Calculated formation energy, density and lattice parameter a for 9 crystals of the Cu3Au type follow. Method: PBEsol, program: Quantum ESPRESSO 7.5.

```json
[
  {"crystal": "Cu3Ir", "formation energy (eV/atom)": 0.12, "density (g/cm³)": 13.191, "a (Å)": 3.64},
  {"crystal": "Al3In", "formation energy (eV/atom)": 0.14, "density (g/cm³)": 4.362, "a (Å)": 4.21},
  {"crystal": "KAg3", "formation energy (eV/atom)": 0.34, "density (g/cm³)": 7.194, "a (Å)": 4.37},
  {"crystal": "ScIn3", "formation energy (eV/atom)": -0.37, "density (g/cm³)": 7.321, "a (Å)": 4.45},
  {"crystal": "LiSc3", "formation energy (eV/atom)": 0.23, "density (g/cm³)": 2.630, "a (Å)": 4.47},
  {"crystal": "AuSn3", "formation energy (eV/atom)": 0.00, "density (g/cm³)": 9.733, "a (Å)": 4.55},
  {"crystal": "YIn3", "formation energy (eV/atom)": -0.49, "density (g/cm³)": 7.567, "a (Å)": 4.56},
  {"crystal": "LaIn3", "formation energy (eV/atom)": -0.53, "density (g/cm³)": 7.713, "a (Å)": 4.70},
  {"crystal": "BaBi3", "formation energy (eV/atom)": -0.52, "density (g/cm³)": 9.736, "a (Å)": 5.07}
]
```

Crystals with a higher formation energy mostly have a smaller lattice parameter a. The tendency does not hold for KAg3 and Cu3Ir. Despite a higher formation energy (0.34 eV/atom against 0.12 eV/atom), KAg3 has a larger lattice parameter a, 4.37 Å against 3.64 Å. Lattice parameter a climbs steadily along the series ScIn3 4.45 Å, YIn3 4.56 Å, LaIn3 4.70 Å.